**Summary of calculated densities of states near the Fermi level in crystals of three elements**

Here we summarize LDA calculations in Elk of the densities of states near the Fermi level for 11 crystals of three elements. We took the structures as relaxed with r2SCAN+D3(BJ) and did not relax them again. The column with the mean atomic mass needs no calculation, since it follows from the formula.

```
crystal,structure,mean atomic mass (u),DOS within 0.2 eV of the Fermi level (states/eV per atom)
HfTiSe4,P-3m1,90.4,0.22
Ge3Se4S2,P-3m1,66.4,0.23
TaWS4,P-6m2,82.2,0.40
TaMoS4,P-6m2,67.5,0.41
PtSnTe4,P3m1,137.4,0.41
SnTeSe,P-3m1,108.4,0.47
TaSnS4,P-6m2,71.3,0.52
SnTeS,P6_3mc,92.8,0.62
ReTeS,R3m,115.3,0.81
ReTeS,P-6m2,115.3,0.84
TaNbS4,P-6m2,67.0,0.86
```

The density of states near the Fermi level is highest for TaNbS4, with 0.86 states/eV per atom, and lowest for HfTiSe4, with 0.22 states/eV per atom. In this table there is no clear relation between the mean atomic mass and the density of states near the Fermi level. The mean atomic mass of TaMoS4 (67.5 u) is close to that of TaNbS4 (67.0 u), yet their density of states near the Fermi level differs clearly, at 0.41 states/eV per atom and 0.86 states/eV per atom.